Density and mean nearest-neighbour distance of crystals that contain nitrogen

For 12 crystals that contain nitrogen, we calculate the density and mean nearest-neighbour distance with revPBE, running the calculations in SIESTA, and collect the results in the table below. The mean atomic mass is simple arithmetic on the formula, not an output of the calculations.

| crystal | density (g/cm³) | mean atomic mass (u) | mean nearest-neighbour distance (Å) |
|---|---|---|---|
| BN (wurtzite) | 3.43 | 12 | 1.572 |
| Sc2AlN3 (Cmc2_1) | 3.47 | 26 | 1.981 |
| Cr4MoN5 (P-6m2) | 7.19 | 37 | 2.055 |
| LaCuNCl (R3m) | 4.27 | 63 | 2.090 |
| MgSnN2 (P3m1) | 4.71 | 43 | 2.094 |
| ZrTi2TaN4 (P4mm) | 8.17 | 53 | 2.132 |
| Zr3N4 (Fd-3m) | 5.63 | 47 | 2.149 |
| Y3GaN4 (P3m1) | 4.80 | 49 | 2.182 |
| Nb5C2N3 (C2/m) | 7.88 | 53 | 2.199 |
| Zr2HfTiNb2N6 (Amm2) | 8.23 | 57 | 2.207 |
| TaNb5N6 (P-62m) | 9.27 | 61 | 2.218 |
| YSc2N3 (P-3m1) | 4.78 | 37 | 2.323 |

Crystals with a higher density mostly have a larger mean nearest-neighbour distance as well. The trend does not hold for ZrTi2TaN4 and YSc2N3. The density of ZrTi2TaN4 (8.17 g/cm³) exceeds that of YSc2N3 (4.78 g/cm³), while the mean nearest-neighbour distance of ZrTi2TaN4 (2.132 Å) is smaller than the 2.323 Å of YSc2N3.

The mean density reaches 8.46 g/cm³ in the 3 crystals that contain niobium and 5.16 g/cm³ in the remaining crystals. BN and Sc2AlN3 have nearly the same density, 3.43 g/cm³ and 3.47 g/cm³, but clearly different mean nearest-neighbour distances, 1.572 Å and 1.981 Å. No crystal here has a density above that of TaNb5N6, 9.27 g/cm³, and none falls below that of BN, 3.43 g/cm³.